# Calculated effective hole mass, band gap and effective electron mass of crystals of space group P3m1

This page collects calculated effective hole mass, band gap and effective electron mass for 6 crystals of space group P3m1. The calculations used PBEsol as implemented in FLEUR MaX-R8.1. Before these calculations, all structures had been relaxed with r2SCAN.

| crystal | hole mass (mₑ) | band gap (eV) | electron mass (mₑ) |
|---|---|---|---|
| MgZrN2 | 0.56 | 2.18 | 0.82 |
| La2HSeSF | 1.21 | 1.78 | 0.42 |
| ZnBeTe2 | 0.30 | 1.69 | 0.35 |
| TiZnN2 | 0.41 | 1.03 | 1.58 |
| AlGa2As2P | 0.14 | 1.00 | 0.07 |
| B2PN | 0.33 | 0.32 | 0.41 |

MgZrN2 has the largest band gap, at 2.18 eV. B2PN has the smallest, at 0.32 eV. There is a general tendency for the band gap to be larger in crystals where the effective hole mass is larger. La2HSeSF and MgZrN2 break the pattern. La2HSeSF has the larger effective hole mass, 1.21 mₑ to 0.56 mₑ, but its band gap is smaller, 1.78 eV to 2.18 eV.